### Point defects in crystals that contain magnesium: calculated maximum atomic spin moment, maximum gap near the Fermi level and defect formation energy

The table below gives the maximum atomic spin moment, maximum gap near the Fermi level and defect formation energy for 7 point defects in crystals that contain magnesium, all of them calculated with r2SCAN in VASP.

| crystal | crystal structure | defect | max. spin moment of an atom (μB) | max. gap near the Fermi level (eV) | defect formation energy (eV) |
|---|---|---|---|---|---|
| MgV2O6 | C2/m | V vacancy, cell of 26 atoms | 0.8 | 2.137 | 11.763 |
| Mg2Al3GaO8 | Cm | Mg vacancy (site 2 of 2), cell of 27 atoms | 0.5 | 3.291 | 9.003 |
| NaMgF3 | Pnma | F vacancy (3-fold site), cell of 39 atoms | 0.0 | 5.679 | 7.249 |
| MgS | P6_3mc | Mg interstitial, cell of 65 atoms | 0.0 | 2.845 | 7.063 |
| MgZn2O3 | Pmm2 | Zn vacancy (site 1 of 3), cell of 23 atoms | 0.4 | 1.781 | 6.194 |
| SrMg2N2 | P4mm | N interstitial, cell of 31 atoms | 0.3 | 0.752 | 0.681 |
| MgMnTeO6 | P312 | Mn interstitial, cell of 28 atoms | 2.8 | 0.843 | -0.085 |

I observe a general tendency for the maximum gap near the Fermi level to be larger in crystals whose defect formation energy is higher, with some exceptions. An exception is the V vacancy in MgV2O6: its defect formation energy of 11.763 eV is higher than that of the F vacancy in NaMgF3 (7.249 eV), but its maximum gap near the Fermi level is smaller, 2.137 eV compared with 5.679 eV.

The defects considered here carry no charge. Their energies are referenced to the pure elements, with which atoms are exchanged.